We report the density and mean nearest-neighbour distance of 7 crystals that contain tungsten, calculated at the PBE+D3(BJ) level with VASP 6.6.1. The mean atomic mass is not a calculated quantity but follows directly from the chemical formula.

| crystal | structure | mean atomic mass (u) | density (g/cm³) | mean nearest-neighbour distance (Å) |
|---|---|---|---|---|
| NbVW2Se4S4 | P-6m2 | 79.64 | 7.089 | 2.473 |
| W3MoSe4S4 | Pmm2 | 90.97 | 8.137 | 2.469 |
| TaWP2Cl2 | P-6m2 | 82.94 | 7.936 | 2.555 |
| TiWMo2S8 | P3m1 | 56.67 | 5.373 | 2.404 |
| VWMo2Se8 | P-6m2 | 88.20 | 7.457 | 2.517 |
| W3MoTe5Se3 | Pm | 126.87 | 9.126 | 2.632 |
| WTeSe | P3m1 | 130.14 | 9.664 | 2.619 |

On the whole, the data show a positive tendency, with a higher density mostly found alongside a higher mean atomic mass. VWMo2Se8 and TaWP2Cl2 run counter to this tendency. The mean atomic mass of VWMo2Se8 (88.20 u) exceeds that of TaWP2Cl2 (82.94 u), whereas the density of VWMo2Se8 (7.457 g/cm³) is lower than that of TaWP2Cl2 (7.936 g/cm³). Although its atoms are heavier, VWMo2Se8 is the less dense of the two because they occupy more space, with a volume per atom of 19.64 Å³ against 17.36 Å³ for TaWP2Cl2.